Table: volume per atom and formation energy for crystals of two elements

Each row of the table is one of 11 crystals of two elements. The volume per atom and formation energy are given for each. The calculations used PET-OMAD-S and were run in UPET.

```
crystal             volume per atom (Å³)  formation energy (eV/atom)
ScTe (zinc blende)                 33.12                      -0.740
V2C (Pbcn)                         10.61                      -0.549
RuSi (NiAs type)                   13.88                      -0.423
Nb3Si (Cu3Au type)                 16.35                      -0.275
MoN (zinc blende)                  12.17                      -0.218
Ag5Pt3 (R-3m)                      15.82                       0.000
Al2Ga (I4/mmm)                     16.46                       0.015
MgAl (R-3m)                        18.93                       0.044
Ge5As3 (Pm-3m)                     19.06                       0.092
ReMo (P3m1)                        15.08                       0.214
Zn4C3 (R-3m)                       11.96                       1.159
```

For ScTe the volume per atom is 33.12 Å³. No crystal in the table goes above that. For V2C it is 10.61 Å³, and none goes below. Now compare volume per atom and formation energy. In this table there is no clear relation between them. The volume per atom of MoN is 12.17 Å³. That of Zn4C3 is 11.96 Å³, almost the same. The formation energy values are -0.218 eV/atom and 1.159 eV/atom. These differ clearly.